### The bulk modulus, elastic constant C11 and elastic constant C33 of crystals that contain sodium

We calculated the bulk modulus, elastic constant C11 and elastic constant C33 of 7 crystals that contain sodium. The calculations used MACE-MPA-0 and were run in MACE 0.3.16. Unlike the other columns, the mean atomic mass was not calculated. It is taken from the formula.

| crystal | structure | bulk modulus (GPa) | mean atomic mass (u) | C11 (GPa) | C33 (GPa) |
|---|---|---|---|---|---|
| NaLi3Nb2Sb2O12 | R3 | 123.53 | 33 | 228.7 | 229.0 |
| NaTaO2 | P6_3/mmc | 171.11 | 59 | 356.1 | 288.1 |
| Na2Li4InSb | R-3m | 25.96 | 39 | 51.6 | 53.1 |
| Na2NbBiO6 | R3 | 66.95 | 44 | 153.9 | 80.1 |
| NaPt2S3 | R-3m | 40.57 | 85 | 95.8 | 38.5 |
| Na2MgSi2O6 | R-3 | 55.73 | 20 | 136.7 | 111.2 |
| NaLiIr2O6 | R3 | 155.11 | 51 | 254.1 | 167.4 |

The elastic constant C11 and the elastic constant C33 tend to rise together. A higher elastic constant C11 usually comes with a higher elastic constant C33. Na2NbBiO6 and Na2MgSi2O6 break the tendency. With 153.9 GPa, Na2NbBiO6 has a higher elastic constant C11 than Na2MgSi2O6, which has 136.7 GPa. Yet the elastic constant C33 of Na2NbBiO6, 80.1 GPa, is lower than that of Na2MgSi2O6, 111.2 GPa. Of all crystals in the table, NaTaO2 has the highest elastic constant C33 and NaPt2S3 the lowest.